Screening tellurium interstitials in crystals that contain selenium by gap between filled and empty levels and maximum shift of a host atom

This screening covered 8 tellurium interstitials in crystals that contain selenium. Their gap between filled and empty levels and maximum shift of a host atom were computed with PBE+D3(BJ) in VASP and are collected in the table.

```json
[
  {"crystal": "BiSb3Te4Se2", "crystal structure": "R3m", "defect": "Te interstitial, cell of 31 atoms", "gap between filled and empty levels (eV)": 0.20, "max. shift of a host atom (Å)": 1.589},
  {"crystal": "W2Mo2TeSe7", "crystal structure": "P3m1", "defect": "Te interstitial, cell of 37 atoms", "gap between filled and empty levels (eV)": 0.22, "max. shift of a host atom (Å)": 1.845},
  {"crystal": "Sb2Te2Se", "crystal structure": "R3m", "defect": "Te interstitial, cell of 36 atoms", "gap between filled and empty levels (eV)": 0.00, "max. shift of a host atom (Å)": 1.611},
  {"crystal": "Mo2TeSe3", "crystal structure": "P3m1", "defect": "Te interstitial, cell of 25 atoms", "gap between filled and empty levels (eV)": 0.00, "max. shift of a host atom (Å)": 2.824},
  {"crystal": "Sb2TeSeS", "crystal structure": "R3m", "defect": "Te interstitial, cell of 36 atoms", "gap between filled and empty levels (eV)": 0.16, "max. shift of a host atom (Å)": 1.709},
  {"crystal": "BiSbTe2Se", "crystal structure": "Cm", "defect": "Te interstitial, cell of 31 atoms", "gap between filled and empty levels (eV)": 0.11, "max. shift of a host atom (Å)": 1.677},
  {"crystal": "Bi2Sb2Te3Se3", "crystal structure": "R3m", "defect": "Te interstitial, cell of 31 atoms", "gap between filled and empty levels (eV)": 0.00, "max. shift of a host atom (Å)": 1.077},
  {"crystal": "BiSb3Te3Se3", "crystal structure": "R3m", "defect": "Te interstitial, cell of 31 atoms", "gap between filled and empty levels (eV)": 0.11, "max. shift of a host atom (Å)": 1.458}
]
```

Knowing the gap between filled and empty levels of a crystal in this set tells us little about its maximum shift of a host atom.